Maximum atomic spin moment and density of states near the Fermi level across point defects in crystals that contain nickel

This table covers 16 point defects in crystals that contain nickel. It shows maximum atomic spin moment and density of states near the Fermi level. These were computed with LDA, using Quantum ESPRESSO. The atomic positions and cells were first relaxed with PBEsol.

```
crystal       crystal structure                                         defect  max. spin moment of an atom (μB)  DOS within 0.4 eV of the Fermi level (states/eV per atom)
CoNi3PdPt3                P-4m2                                       16.7% Cu                               1.9                                                      1.281
CoNiPd                     P3m1                                         25% Mn                               3.1                                                      1.160
Ni2Pt                     P-3m1                                         25% Al                               0.7                                                      1.159
MnFeCo3Ni3                P-4m2                                       16.7% Cu                               2.7                                                      1.158
FeCo2Ni                  P4/mmm                                         25% Cu                               2.5                                                      1.098
Fe2Ni9Pt                 P4/mmm                                       11.1% Cu                               2.7                                                      1.068
LaNi5                    P6/mmm                                         10% Zn                               0.0                                                      1.039
Fe5Ni3                     C222  20% Zn, +2% biaxial strain in the (001) plane                               2.5                                                      1.016
FeNiPt                     P3m1                                         25% Ga                               2.6                                                      0.991
Fe3Co2Ni                 P4/mmm                                       16.7% Pt                               2.8                                                      0.979
Fe3Ni4Pd3Pt2               P2/m                                         25% Cu                               3.1                                                      0.958
TaNi5                     F-43m                     Fe-doped, cell of 24 atoms                               2.5                                                      0.934
FeNi3                Cu3Au type                                         25% Zn                               2.7                                                      0.838
Ni4CuAuSn2                 R-3m                                         25% Fe                               2.0                                                      0.763
Al5Ni2Ru3                  P2/m                                       16.7% Mn                               2.2                                                      0.418
Al5Co2NiCu2                P4mm                                         20% Si                               0.4                                                      0.408
```

Compare Ni2Pt with 25% Al and MnFeCo3Ni3 with 16.7% Cu. The density of states near the Fermi level is almost equal (1.159 states/eV per atom, 1.158 states/eV per atom). The maximum atomic spin moment is not (0.7 μB, 2.7 μB). Density of states near the Fermi level does not tell us much about maximum atomic spin moment here. There is no clear pattern. Consider the 8 crystals that contain iron. On average their maximum atomic spin moment is 2.7 μB. The remaining crystals average 1.6 μB.